We calculated the volume per atom, formation energy and band gap of 7 crystals that contain cadmium with r2SCAN as implemented in GPAW, and the values are collected in the table.

| crystal | volume per atom (Å³) | formation energy (eV/atom) | band gap (eV) |
|---|---|---|---|
| In2CdS4 (Aem2) | 26.0 | -0.78 | 1.7 |
| CdSe (NiAs type) | 23.2 | -0.62 | 0.5 |
| CdPbSe2 (P-4m2) | 34.0 | -0.55 | 1.1 |
| LuY2Cd3 (P-3m1) | 25.3 | -0.40 | 0.0 |
| Na2CdPb (F-43m) | 24.9 | -0.24 | 0.0 |
| TaCd2SbAs4 (Pmm2) | 28.2 | -0.03 | 0.0 |
| Cd3Pb (Cu3Au type) | 24.4 | 0.07 | 0.0 |

With 0.07 eV/atom, Cd3Pb showed the highest formation energy of all entries. At the other end, the formation energy of In2CdS4 was -0.78 eV/atom. A tendency was seen for the formation energy to be lower in crystals with a larger band gap. The trend was broken by CdPbSe2 and CdSe: although the band gap was larger for CdPbSe2 (1.1 eV) than for CdSe (0.5 eV), the formation energy of CdPbSe2 was higher, at -0.55 eV/atom against -0.62 eV/atom.